For 10 crystals that contain caesium, the effective electron mass and band gap were calculated with PBE, using VASP 6.6.1. The values are collected below. Structural relaxation was done first, with PBEsol, and the calculations here were run on the resulting structures. The mean atomic mass needs no calculation of the crystal. It is fixed by the chemical formula.

| crystal | structure | electron mass (mₑ) | mean atomic mass (u) | band gap (eV) |
|---|---|---|---|---|
| Cs4AgAu3O4 | Fmm2 | 0.323 | 108 | 1.3 |
| Cs2TiCu2Se4 | P4_2/mcm | 0.820 | 84 | 1.4 |
| CsRbGe2Cl6 | Pm | 1.237 | 58 | 3.7 |
| Cs2PdC2 | P-3m1 | 0.449 | 79 | 1.6 |
| Cs3RbI3Cl | R-3m | 0.365 | 113 | 3.8 |
| Cs4Ag3AuO4 | Fmm2 | 0.372 | 93 | 1.4 |
| CsRbScTlCl6 | F-43m | 1.661 | 68 | 3.3 |
| CsRbSnCl6 | F-43m | 0.528 | 61 | 2.6 |
| Cs2AgAuO2 | Fmmm | 0.346 | 100 | 1.4 |
| CsBr | CsCl type | 0.303 | 106 | 4.7 |

The effective electron mass and the mean atomic mass tend to run against each other. A larger effective electron mass usually comes with a lower mean atomic mass. This does not hold for Cs3RbI3Cl against CsBr. With 0.365 mₑ its effective electron mass is larger than the 0.303 mₑ of CsBr, but its mean atomic mass is higher: 113 u compared with 106 u. The effective electron mass is largest for CsRbScTlCl6 (1.661 mₑ) and smallest for CsBr (0.303 mₑ).